Electron affinity and ionisation energy in films with (010) faces

We calculated the electron affinity and ionisation energy of 11 films with (010) faces. The method was PBEsol. The program was Quantum ESPRESSO. The results are collected in the table below.

| crystal | crystal structure | film | electron affinity (eV) | ionisation energy (eV) |
|---|---|---|---|---|
| BaSrI2F2(010) | P2_1/m | 4.6 Å | 1.874 | 6.3 |
| Y2AlGaN4(010) | Cm | 3.5 Å | 2.046 | 3.8 |
| ZrO2(010) | Pnma | 5.1 Å | 2.186 | 5.8 |
| MgZnO2(010) | Pmmn | 6.4 Å | 3.004 | 5.2 |
| AgBiO2(010) | C2/m | 7.1 Å | 3.204 | 4.9 |
| GeSnSb2Te3Se2(010) | Cm | 11.8 Å | 3.999 | 4.6 |
| Bi3SbTe5Se(010) | Cm | 8.6 Å | 4.184 | 4.8 |
| AlIn5As6(010) | Cm | 12.8 Å | 4.211 | 4.9 |
| Al2GaAsP2(010) | Imm2 | 11.7 Å | 4.372 | 5.3 |
| Si2GeC(010) | Cm | 6.9 Å | 4.408 | 4.5 |
| Al3Ga2As3P2(010) | Cm | 5.9 Å | 5.103 | 5.4 |

The ionisation energy is highest for BaSrI2F2(010). Its value is 6.3 eV. The ionisation energy is lowest for Y2AlGaN4(010). Its value is 3.8 eV. Sorting the crystals by electron affinity does not sort them by ionisation energy. No clear link between the two appears here.